### Results for crystals that contain nickel: density of states at the Fermi level and Fermi velocity

Using FLEUR with LDA, I obtained the density of states at the Fermi level and Fermi velocity of 6 crystals that contain nickel, listed in the table below.

```
crystal     structure  DOS at the Fermi level (states/eV per atom)  mean Fermi velocity (×10⁵ m/s)
NiCu             R-3m                                        0.736                           4.073
NiPdSi   half-Heusler                                        0.556                           7.201
NiIrSi   half-Heusler                                        0.752                           3.825
CoNiSi   half-Heusler                                        1.344                           2.237
NiCu          WC type                                        0.715                           4.120
NiCu        CsCl type                                        1.445                           1.916
```

Without a single exception, ranking the crystals by Fermi velocity reverses their ranking by density of states at the Fermi level. Of the crystals in the table, NiCu (CsCl type) has the highest density of states at the Fermi level (1.445 states/eV per atom) and NiPdSi the lowest (0.556 states/eV per atom).